With PBE in VASP, we calculate the maximum atomic spin moment and distance to the site's neighbours of 11 titanium-doped crystals and list them below.

| crystal | crystal structure | defect | max. spin moment of an atom (μB) | mean distance to neighbours (Å) |
|---|---|---|---|---|
| LuAlO3 | R3m | Ti-doped, cell of 35 atoms | 0.8 | 2.096 |
| ScSb3Te4Se2 | – | Ti-doped, sheet, cell of 20 atoms | 0.7 | 2.767 |
| AlGaO3 | R3c | Ti-doped, cell of 40 atoms | 0.8 | 2.051 |
| Fe3Re | P6_3/mmc | Ti-doped, cell of 24 atoms | 0.3 | 2.559 |
| AlGa3Sb4 | R3m | Ti-doped, cell of 32 atoms | 0.7 | 2.719 |
| Mn4Al11 | P-1 | Ti-doped, cell of 30 atoms | 1.6 | 2.713 |
| Al3In2N5 | R-3m | Ti-doped, cell of 40 atoms | 0.8 | 2.229 |
| ZrNi5 | F-43m | Ti-doped, cell of 24 atoms | 0.2 | 2.763 |
| Li2NbBiO6 | R-3 | Ti-doped, cell of 40 atoms | 0.1 | 1.978 |
| LiIO3 | P6_3 | Ti-doped, cell of 30 atoms | 0.2 | 1.799 |
| ScAl3O6 | R3 | Ti-doped, cell of 40 atoms | 0.9 | 2.078 |

In this table, the distance to the site's neighbours and the maximum atomic spin moment show no clear relation. The maximum atomic spin moment is largest for Ti-doped Mn4Al11 and smallest for Ti-doped Li2NbBiO6: 1.6 μB against 0.1 μB. Splitting the table, we find a mean maximum atomic spin moment of 0.9 μB among the 6 crystals that contain aluminium and 0.3 μB among the remaining ones.